### Calculated electron affinity, band gap and ionisation energy of films that contain bromine

The following table gives the calculated electron affinity, band gap and ionisation energy of 8 films that contain bromine. The calculations were carried out with HSE06 in VASP 6.6.1. Prior to these calculations, the structures had been relaxed with PBE.

| crystal | crystal structure | film | electron affinity (eV) | band gap (eV) | ionisation energy (eV) |
|---|---|---|---|---|---|
| Ge3Br(0001) | – | 10 Å, H-capped, Br at the surface | 5.21 | 0.6 | 5.82 |
| Cd2AsBr(11-20) | P3m1 | 9.0 Å | 4.02 | 1.5 | 5.54 |
| KScBr4(010) | Cmmm | 15.9 Å | 3.88 | 3.6 | 7.50 |
| NaAgBrCl(11-20) | R3m | 6.2 Å | 2.62 | 3.9 | 6.50 |
| NaBr(110) | rock salt | 8.5 Å | 2.13 | 4.8 | 6.95 |
| Na3BrCl2(11-20) | P-6m2 | 4.0 Å | 1.92 | 6.0 | 7.88 |
| Sr4BrN2F(11-20) | – | 8 Å, Br at the surface | 1.73 | 1.5 | 3.23 |
| K6BrCl5(110) | P2/m | 3.9 Å | 1.60 | 4.9 | 6.47 |

The band gap tends to be larger where the ionisation energy is higher. Comparison of KScBr4(010) with K6BrCl5(110) shows a departure from this pattern. The ionisation energy of KScBr4(010) is higher (7.50 eV compared with 6.47 eV), whereas its band gap is smaller (3.6 eV compared with 4.9 eV).